Computed change in volume per atom, maximum gap near the Fermi level and distance to the site's neighbours, germanium-doped crystals

Calculated change in volume per atom, maximum gap near the Fermi level and distance to the site's neighbours for 10 germanium-doped crystals are tabulated here. Method: PBE+D3(BJ), program: GPAW.

```
crystal,crystal structure,defect,change in volume (%),max. gap near the Fermi level (eV),mean distance to neighbours (Å)
SbAsF6,Pm,"Ge-doped, cell of 32 atoms",-1.6,2.9,1.8113
AlAsSe2S2,P-4,"Ge-doped, cell of 24 atoms",-2.0,1.1,2.3206
GaS,P6_3/mmc,"Ge-doped, −2.25% biaxial strain in the (0001) plane, cell of 32 atoms",0.0,1.0,2.4204
Al2AsP,P-4m2,"Ge-doped, cell of 32 atoms",0.4,0.9,2.4387
GaAlP2,R3m,"Ge-doped, +4.5% biaxial strain in the (0001) plane, cell of 28 atoms",0.0,0.7,2.4832
Al4Se3S,P3m1,"Ge-doped, cell of 32 atoms",-1.2,0.7,2.4991
GaSe,R3m,"Ge-doped, cell of 28 atoms",0.5,0.4,2.5551
Ga3Te2Se,C2/m,"Ge-doped, cell of 36 atoms",0.7,0.5,2.6179
Bi2Sb2Te5S,Cm,"Ge-doped, cell of 30 atoms",-1.5,0.2,2.9812
PbBi2Sb2Te7,P3m1,"Ge-doped, cell of 36 atoms",-0.8,0.2,3.0604
```

Crystals with a larger maximum gap near the Fermi level mostly have a smaller distance to the site's neighbours. Not every pair follows this. For Ge-doped Ga3Te2Se the maximum gap near the Fermi level is 0.5 eV, for Ge-doped GaSe it is 0.4 eV, yet the distance to the site's neighbours of Ge-doped Ga3Te2Se, at 2.6179 Å, is larger than the 2.5551 Å of Ge-doped GaSe.